This table gives the substitution energy and distance to the site's neighbours of 12 point defects in crystals that contain boron. The figures were calculated, using SevenNet-l3i5 within SevenNet 0.13.0.

```
crystal    crystal structure                      defect  substitution energy (eV)  mean distance to neighbours (Å)
Al2BAs3                 P3m1  Si-doped, cell of 36 atoms                      −1.2                           2.4882
Ti6Sn2B                P-62m  Sb-doped, cell of 27 atoms                      −0.5                           2.8238
Ga5BP6                  P3m1   S-doped, cell of 36 atoms                      −0.3                           2.4413
Co3NiB2                 Cmmm  Ga-doped, cell of 36 atoms                      −0.1                           2.5267
Nb3B2                 P4/mbm  Hf-doped, cell of 30 atoms                       0.0                           2.5093
FeCo3B4                   Pm  Mn-doped, cell of 32 atoms                       0.1                           2.1519
BSb              zinc blende  Si-doped, cell of 32 atoms                       0.3                           2.5248
HfB2                  P6/mmm  Ta-doped, cell of 24 atoms                       0.8                           2.4910
Sr2MgB2S6               C2/m   N-doped, cell of 33 atoms                       1.2                           1.3693
LaRh3B                 Pm-3m   N-doped, cell of 40 atoms                       1.3                           2.1075
WMoB4                    R3m   N-doped, cell of 24 atoms                       2.2                           1.7767
BN                  wurtzite   C-doped, cell of 36 atoms                       3.5                           1.5789
```

The distance to the site's neighbours and the substitution energy tend to move in opposite directions: a larger distance to the site's neighbours mostly goes with a lower substitution energy. One case running against this is Si-doped BSb, whose distance to the site's neighbours (2.5248 Å) exceeds that of S-doped Ga5BP6 (2.4413 Å) while its substitution energy (0.3 eV) is higher than that of S-doped Ga5BP6 (−0.3 eV). Defect energies are for neutral defects, with atoms exchanged with the pure elements.